For 15 crystals of space group R-3m I calculated the effective hole mass and effective electron mass with r2SCAN, using VASP, and collected the results below. All structures come from an earlier relaxation with PBEsol. The mean atomic mass is simply taken from each formula and isn't part of the calculated results.

```
crystal    mean atomic mass (u)  hole mass (mₑ)  electron mass (mₑ)
YAl4N5                       27            0.48                 0.5
Si3Ge3N8                     30            0.80                 0.4
YSc2Al2N5                    30            0.45                 0.3
MgGeN2                       31            0.69                 0.4
MnO                          35            0.83                 0.3
Sc2AlInN4                    36            0.65                 0.5
ZrGeO4                       38            0.95                 0.5
ZnGeN2                       42            0.63                 0.4
YGa4N5                       44            0.92                 0.3
CoCuS2                       47            0.93                 0.5
KNa4LiSb2                    48            0.48                 0.1
YScIn2N4                     52            0.44                 0.4
TiSn3S8                      55            0.85                 0.5
HfSn3S8                      66            0.88                 0.4
KNa4AuSb2                    71            0.41                 0.5
```

The largest effective hole mass belongs to ZrGeO4 (0.95 mₑ), the smallest to KNa4AuSb2 (0.41 mₑ). I don't see any clear relation between effective hole mass and effective electron mass in this table. YGa4N5 and CoCuS2 are close in effective hole mass, 0.92 mₑ against 0.93 mₑ. In effective electron mass they sit well apart, 0.3 mₑ against 0.5 mₑ. For the 3 crystals that contain sulfur, the effective hole mass averages 0.89 mₑ. The others average 0.64 mₑ.